### Formation energy and density: calculated values for crystals of space group R3m

For 11 crystals of space group R3m, the formation energy and density were calculated with r2SCAN in VASP. The results are listed in the table below.

```
crystal     formation energy (eV/atom)  density (g/cm³)
Mg2AsI                          -0.801              3.3
Zr3Ta4C7                        -0.898             10.8
Ti3Co7Mo3                       -0.043              8.6
Si3GeSn2C4                       0.425              5.1
AgSbTeSe                        -0.151              7.0
AlInCdO4                        -2.152              6.1
InBAsN                          -0.103              6.5
YSc2Al2N5                       -1.716              4.7
Cs4CdAsP                        -0.508              3.8
MgZn2CdO4                       -1.808              5.3
CdSnTe2                         -0.256              5.0
```

The table shows no clear relation between formation energy and density. The 3 crystals that contain arsenic have a mean density of 4.5 g/cm³. For the others the mean is 6.6 g/cm³. Of the crystals listed, Zr3Ta4C7 has the highest density, 10.8 g/cm³, and Mg2AsI has the lowest, 3.3 g/cm³.